**Properties of crystals of space group P3m1: Sommerfeld coefficient, maximum lasting d-shell moment and quasiparticle mass enhancement**

Using w2dynamics 1.1.5 on the bands of Quantum ESPRESSO 7.5, the Sommerfeld coefficient, maximum lasting d-shell moment and quasiparticle mass enhancement of 15 crystals of space group P3m1 were calculated with PBEsol+DMFT. The results are tabulated below. All structures had previously been relaxed using r2SCAN. The calculations assume a paramagnet at 600 K. The mean atomic mass is not a calculated result. It follows directly from the chemical formula.

```
crystal      Sommerfeld coefficient γ (mJ/(K²·mol of atoms))  mean atomic mass (u)  max. lasting moment of a d shell (μB)  mass enhancement
In3NiCu                                                  0.6                    93                                  0.000             1.081
ZrNbWC3                                                  0.9                    67                                  0.000             1.020
CuAuPdSn2                                                0.8                   121                                  0.006             1.005
AgAuPdSn2                                                0.7                   130                                  0.007             1.005
ZrHfRuN3                                                 0.8                    69                                  0.039             1.022
HfNbWC3                                                  0.8                    82                                  0.045             1.023
NiAuSnSb                                                 1.1                   124                                  0.054             1.107
TiNbWC3                                                  0.9                    60                                  0.056             1.040
Ti2CoNi2Si4                                              0.8                    43                                  0.066             1.129
ZrNb2WN4                                                 1.5                    65                                  0.071             1.024
Al3NiIrRu                                                1.4                    72                                  0.087             1.151
HfNbAlN3                                                 0.4                    57                                  0.114             1.095
MoSi2C3                                                  0.6                    31                                  0.163             1.132
HfV2SiC4                                                 1.2                    45                                  0.307             1.229
ZrHf2VN4                                                 1.9                    69                                  0.550             1.301
```

- No monotonic trend in maximum lasting d-shell moment is found down the group in the series TiNbWC3 0.056 μB, ZrNbWC3 0.000 μB, HfNbWC3 0.045 μB, in which only one element is varied.
- Where the quasiparticle mass enhancement is larger, the maximum lasting d-shell moment is usually larger too.
- Not all crystals follow this pattern. For In3NiCu, the quasiparticle mass enhancement is 1.081 and thus larger than the 1.022 of ZrHfRuN3, while the maximum lasting d-shell moment of In3NiCu (0.000 μB) is smaller than that of ZrHfRuN3 (0.039 μB).
- Against the tendency as well, a maximum lasting d-shell moment of 0.054 μB is computed for NiAuSnSb, which is smaller than the 0.071 μB of ZrNb2WN4, although the quasiparticle mass enhancement of NiAuSnSb (1.107) is larger than that of ZrNb2WN4 (1.024).
- A mean maximum lasting d-shell moment of 0.211 μB is found for the 5 crystals that contain hafnium. For the others, the mean is 0.051 μB.